Computed substitution energy, density of states near the Fermi level and distance to the site's neighbours of point defects in crystals that contain zinc

We report the substitution energy, density of states near the Fermi level and distance to the site's neighbours of 10 point defects in crystals that contain zinc. All values were obtained from PBE calculations performed with the unnamed code.

```
crystal,crystal structure,defect,substitution energy (eV),DOS within 0.4 eV of the Fermi level (states/eV per atom),mean distance to neighbours (Å)
ZnSiAs2,R3m,"Sb-doped, cell of 28 atoms",1.8,0.247,2.710
LaZnSbS,P4/nmm,"Sr-doped, cell of 32 atoms",1.2,0.214,2.893
CaZn2Sb2,P-3m1,"In-doped, cell of 30 atoms",0.7,0.135,2.896
Mg2ZnAg,Heusler,"Cu-doped, cell of 32 atoms",0.3,0.284,2.808
ZnAgPt2,P4/mmm,"Au-doped, cell of 32 atoms",0.0,0.378,2.889
Y2ZnPt,P4/mmm,"In-doped, cell of 32 atoms",-0.2,0.611,3.334
Zn3Ag3Sn2,Pmm2,"Cd-doped, cell of 32 atoms",-0.3,0.313,3.000
Zn2NiCu,Pmmm,"Pd-doped, −2.4% biaxial strain in the (010) plane, cell of 32 atoms",-0.4,0.375,2.646
ZnAg6Si,Pmm2,"Li-doped, cell of 32 atoms",-0.8,0.285,2.833
ZnCuO2,P-4m2,"Mn-doped, cell of 32 atoms",-1.4,0.458,1.735
```

Of all entries, Sb-doped ZnSiAs2 shows the highest substitution energy, 1.8 eV, whereas the substitution energy of Mn-doped ZnCuO2, -1.4 eV, is the lowest. The density of states near the Fermi level generally runs counter to the substitution energy, being lower in crystals whose substitution energy is higher. This tendency is not without exceptions. Although Au-doped ZnAgPt2 has the higher substitution energy (0.0 eV against -0.8 eV for Li-doped ZnAg6Si), its density of states near the Fermi level of 0.378 states/eV per atom is higher than that of Li-doped ZnAg6Si, 0.285 states/eV per atom.

Defect energies are reported for neutral defects, with atoms exchanged against the pure elements.